# Formation energy and maximum zone-centre phonon frequency without LO shift of crystals that contain aluminium

PBEsol+D3(BJ) calculations in SIESTA 5.4.2 gave the formation energy and maximum zone-centre phonon frequency without LO shift listed here for 14 crystals that contain aluminium.

\begin{tabular}{lrrr}
\hline
crystal & structure & formation energy (eV/atom) & max. phonon at Γ, no LO shift (cm⁻¹) \\
\hline
AlInSbAs & P-4m2 & -0.108 & 346.11 \\
AlHgAsSe & R3m & -0.319 & 364.90 \\
Al2SbAs & R3m & -0.176 & 371.59 \\
ZnAlAsSe & R3m & -0.448 & 385.01 \\
AlInSbP & P-4m2 & -0.104 & 386.36 \\
Al2AsP & R3m & -0.437 & 436.25 \\
Al3As2P & Imm2 & -0.423 & 438.19 \\
AlIn5P6 & P3m1 & -0.183 & 441.89 \\
Al5As2P3 & I-4m2 & -0.451 & 466.46 \\
Al2SeS & R3m & -0.774 & 489.24 \\
AlGaPN & R3m & -0.587 & 544.49 \\
Al2PN & P3m1 & -0.774 & 652.74 \\
Al3P2N & P3m1 & -0.598 & 672.67 \\
LuAl3O6 & R3 & -3.359 & 755.18 \\
\hline
\end{tabular}

Of all entries, AlInSbP has the highest formation energy (-0.104 eV/atom) and LuAl3O6 the lowest formation energy (-3.359 eV/atom). Crystals with a higher formation energy mostly have a lower maximum zone-centre phonon frequency without LO shift. AlIn5P6 goes against this: its formation energy is higher than that of ZnAlAsSe (-0.183 eV/atom against -0.448 eV/atom), yet its maximum zone-centre phonon frequency without LO shift is higher (441.89 cm⁻¹ against 385.01 cm⁻¹). AlInSbP and AlHgAsSe are another exception: AlInSbP has the higher formation energy (-0.104 eV/atom against -0.319 eV/atom), but its maximum zone-centre phonon frequency without LO shift is higher (386.36 cm⁻¹ against 364.90 cm⁻¹).